### Computed minimum direct gaps for crystals of space group P-3m1

The values below are calculated with LDA in Quantum ESPRESSO 7.5 and cover the minimum direct gaps of 9 crystals of space group P-3m1. Before these calculations, the crystal structures are relaxed with PBE+D3(BJ). Unlike the other columns, the mean atomic mass comes directly from the formula rather than from the calculations.

| crystal | minimum direct gap (eV) | mean atomic mass (u) |
|---|---|---|
| In2SeS | 0.3 | 85 |
| ZrSn4Se10 | 0.6 | 90 |
| Ga2SeS | 1.0 | 63 |
| Al2Se3 | 1.0 | 58 |
| Pd3P2S8 | 1.5 | 49 |
| MoSeS | 1.6 | 69 |
| MgB2Br8 | 2.1 | 62 |
| ZrTiO4 | 2.4 | 34 |
| HfSb2H2O6 | 2.8 | 47 |

The mean atomic mass mostly decreases as the minimum direct gap increases: a larger minimum direct gap usually comes with a lower mean atomic mass. MoSeS departs from this trend: its minimum direct gap is larger than that of Al2Se3 (1.6 eV against 1.0 eV), yet its mean atomic mass is higher (69 u against 58 u).